This table gives 10 single layers that contain sulfur with their mean nearest-neighbour distance, band gap and energy above the bulk, calculated in CP2K with optB88-vdW.

| crystal | mean nearest-neighbour distance (Å) | band gap (eV) | energy above the bulk (J/m²) |
|---|---|---|---|
| HfTaSe2S2 | 2.538 | 0.0 | 0.459 |
| ReMoS4 | 2.407 | 0.0 | 0.497 |
| VWS4 | 2.379 | 0.0 | 0.521 |
| ScTaS6 | 2.301 | 0.0 | 0.543 |
| ZnSiS3 | 2.330 | 0.0 | 0.463 |
| TaSnS4 | 2.499 | 0.0 | 0.439 |
| SnS2 | 2.622 | 1.5 | 0.382 |
| W2Se3S | 2.492 | 1.6 | 0.404 |
| W2SeS3 | 2.442 | 1.8 | 0.463 |
| WS2 | 2.426 | 1.8 | 0.447 |

On the whole, mean nearest-neighbour distance runs against energy above the bulk: the higher the energy above the bulk, the smaller the mean nearest-neighbour distance, with exceptions. HfTaSe2S2 and W2Se3S go against this: HfTaSe2S2 has the higher energy above the bulk (0.459 J/m² against 0.404 J/m²) but the larger mean nearest-neighbour distance (2.538 Å against 2.492 Å).